# A computational survey of ionisation energy, electron affinity and band gap in films with (001) faces that contain oxygen

This table collects PBE0@PBE results for the ionisation energy, electron affinity and band gap of 9 films with (001) faces that contain oxygen. I performed the calculations with GPAW. Before these calculations, I relaxed the crystal structures with a different method, PBE.

```
crystal       crystal structure                     film  ionisation energy (eV)  electron affinity (eV)  band gap (eV)
Ge3SeO5(001)                  –  11 Å, Se at the surface                     7.5                    4.36            3.1
Ge3SO5(001)                   –   11 Å, S at the surface                     8.2                    4.65            3.5
TaNO(001)                P2_1/c                   10.3 Å                     8.0                    4.23            3.8
SiGeO4(001)                P2_1                   21.4 Å                     9.9                    4.67            5.2
ZrGeO4(001)              I4_1/a                    5.3 Å                     9.1                    3.02            6.1
HfGeO4(001)              I4_1/a                    7.9 Å                     9.2                    3.13            6.1
SrMoO4(001)              I4_1/a                    9.1 Å                     8.8                    2.56            6.2
ZrO2(001)                P2_1/c                    5.3 Å                     8.7                    2.08            6.6
LaNbO4(001)              I4_1/a                    8.8 Å                     8.5                    1.82            6.7
```

In terms of electron affinity, SiGeO4(001) (4.67 eV) and LaNbO4(001) (1.82 eV) mark the two ends of the set. As a rule, though not without exceptions, the crystals with a larger band gap are those whose electron affinity is smaller. Compare SiGeO4(001) and Ge3SeO5(001). The band gap of SiGeO4(001) is larger (5.2 eV against 3.1 eV), but its electron affinity is larger (4.67 eV against 4.36 eV), contrary to the tendency. The mean electron affinity is 3.97 eV for the 5 crystals that contain germanium and 2.67 eV for those that do not.